### Crystals of three elements: band gaps

The table below gives the calculated band gaps of 9 crystals of three elements, obtained with DD-PBE0 in VASP. Relaxation of the structures had been done with PBEsol ahead of these runs. Note on the columns: the mean atomic mass is taken from the formula, not calculated.

<table>
<tr><th>crystal</th><th>structure</th><th>mean atomic mass (u)</th><th>band gap (eV)</th></tr>
<tr><td>KTlO</td><td>C2/m</td><td>86</td><td>2.2</td></tr>
<tr><td>MgHgS2</td><td>R-3m</td><td>72</td><td>2.7</td></tr>
<tr><td>MgCdS2</td><td>R-3m</td><td>50</td><td>2.4</td></tr>
<tr><td>MgZnS2</td><td>R-3m</td><td>38</td><td>3.3</td></tr>
<tr><td>LiNbO3</td><td>R3c</td><td>30</td><td>5.1</td></tr>
<tr><td>ZrSi3O8</td><td>Cmmm</td><td>25</td><td>5.5</td></tr>
<tr><td>Si3GeO8</td><td>Cmmm</td><td>24</td><td>7.0</td></tr>
<tr><td>ScBN2</td><td>P3m1</td><td>21</td><td>2.9</td></tr>
<tr><td>AlBN2</td><td>P3m1</td><td>16</td><td>5.8</td></tr>
</table>

On the whole, the band gap is smaller where the mean atomic mass is higher. One exception is LiNbO3, whose mean atomic mass of 30 u is higher than the 21 u of ScBN2, whilst its band gap, 5.1 eV, is larger than 2.9 eV.